Band gaps of crystals that contain lanthanum

Here are 11 crystals that contain lanthanum with their band gaps. The values were calculated with PBE+D3(BJ), using CP2K 2026.2. Before these calculations, the structures were relaxed with PBEsol, which is a different method from the one used for the values here. Unlike the other columns, the mean atomic mass is simply worked out from the formula and is not a computed result.

| crystal | structure | band gap (eV) | mean atomic mass (u) |
|---|---|---|---|
| LaGaIn | P-6m2 | 0.0 | 107.8 |
| LaCu2Sn2 | P4/nmm | 0.0 | 100.7 |
| LaCu2 | P6/mmm | 0.0 | 88.7 |
| CsLaS2 | R-3m | 2.4 | 84.0 |
| La2SeO2 | P-3m1 | 2.3 | 77.8 |
| La2HC | R-3m | 0.0 | 72.7 |
| NaLaS2 | R-3m | 2.4 | 56.5 |
| LaGaO3 | cubic perovskite | 3.2 | 51.3 |
| LaAl2BiO6 | P4_2/mcm | 2.7 | 49.8 |
| LaAl2BiO6 | P4/nbm | 2.8 | 49.8 |
| LaAlO3 | cubic perovskite | 3.3 | 42.8 |

Averaged over the 5 crystals that contain oxygen, the band gap is 2.9 eV. For the remaining crystals the mean is 0.8 eV. On the whole, the band gap goes down as the mean atomic mass goes up: where the mean atomic mass is higher, the band gap is mostly smaller. An example that does not fit is CsLaS2, whose mean atomic mass of 84.0 u is higher than the 72.7 u of La2HC, while its band gap, at 2.4 eV, is larger than the 0.0 eV of La2HC.